### Minimum direct gap and effective electron mass for crystals of space group Cm

I computed minimum direct gap and effective electron mass for 9 crystals of space group Cm with PBEsol, using VASP 6.6.1. The results are in the table. The mean atomic mass is not computed. I derived it from the formula.

```
crystal       minimum direct gap (eV)  mean atomic mass (u)  electron mass (mₑ)
Al3InS6                          1.41                 38.81               0.552
Y3Al3In2N8                       1.30                 43.09               0.474
Lu2AlGaS5O                       0.91                 62.29               0.320
Y3ScGa2N6                        1.74                 44.60               0.288
AlGa3InN5                        1.42                 42.10               0.262
Al3Ga2Sb2As3                     0.92                 68.87               0.249
SnPI                             0.52                 92.19               0.229
Al2Ga4As5P                       0.93                 61.54               0.080
Al3In3As4P2                      0.88                 65.59               0.072
```

The minimum direct gap is largest for Y3ScGa2N6, with 1.74 eV, and smallest for SnPI, with 0.52 eV. A larger minimum direct gap tends to go with a lower mean atomic mass, though not in every case. Y3ScGa2N6 and Al3InS6 go against this. Y3ScGa2N6 has the larger minimum direct gap (1.74 eV against 1.41 eV), yet its mean atomic mass is higher: 44.60 u against 38.81 u. 3 crystals contain nitrogen. Their minimum direct gap averages 1.49 eV, against 0.93 eV for the remaining ones.

Calculations of this kind do not show whether all of these crystals can be made. Some exist only on paper.